Calculated ionisation energy and band gap of films with (010) faces

This section collects ionisation energy and band gap for 9 films with (010) faces. All values are my own PBE+D3 results from VASP 6.6.1. The geometries come from a prior relaxation with PBEsol.

```
crystal         crystal structure    film  ionisation energy (eV)  band gap (eV)
Sr3As4(010)                  Fdd2  13.3 Å                   3.373          0.663
Ga5SbAs4(010)                Imm2  10.2 Å                   4.558          0.352
AlGa2Sb3(010)                Imm2  13.0 Å                   4.586          0.544
Al2B2PN3(010)                  Cm   6.7 Å                   4.920          1.682
AlGaBP3(010)                 Imm2   3.6 Å                   5.181          1.258
MgGeN2(010)                Pna2_1  16.6 Å                   5.465          2.277
Si2GeN4(010)               P2_1/m   4.4 Å                   5.911          0.671
Zn2CdHgS4(010)                 Cm   3.9 Å                   6.124          2.429
Zn2NCl(010)                Pna2_1  10.9 Å                   6.230          2.184
```

As a rule, a higher ionisation energy goes with a larger band gap in this table, with some exceptions. Si2GeN4(010) goes against this. Its ionisation energy is higher than that of Al2B2PN3(010) (5.911 eV against 4.920 eV), yet its band gap is smaller (0.671 eV against 1.682 eV). Among the 4 entries that contain nitrogen, the ionisation energy averages 5.631 eV. The remaining crystals average 4.764 eV.